Computed bulk modulus and minimum direct gap of crystals that contain oxygen

I calculated the bulk modulus and minimum direct gap of 6 crystals that contain oxygen with PBE+D3(BJ)-ATM in the unnamed code. The results are in the table. The mean atomic masses are taken from the formulas and were not calculated.

```
crystal                    mean atomic mass (u)  bulk modulus (GPa)  minimum direct gap (eV)
Ba2ZrHfO6 (P4/mmm)                         64.0                 158                    3.494
Ba2ZrSnO6 (P4/mmm)                         58.1                 149                    2.520
NaNbO3 (R3c)                               32.8                 113                    2.878
NaNbO3 (cubic perovskite)                  32.8                 188                    2.438
AlGaIn2O6 (P-6m2)                          42.2                 182                    2.065
NaNbO3 (R-3)                               32.8                  84                    4.118
```

There is a tendency for the bulk modulus to be lower in crystals whose minimum direct gap is larger. An exception is Ba2ZrHfO6: its minimum direct gap is larger than that of Ba2ZrSnO6 (3.494 eV against 2.520 eV), yet its bulk modulus is higher (158 GPa against 149 GPa). Of the crystals in the table, NaNbO3 (cubic perovskite) has the highest bulk modulus, 188 GPa, and NaNbO3 (R-3) the lowest bulk modulus, 84 GPa. Whether each of these crystals can actually be made is not something these calculations show. Some are known only on paper.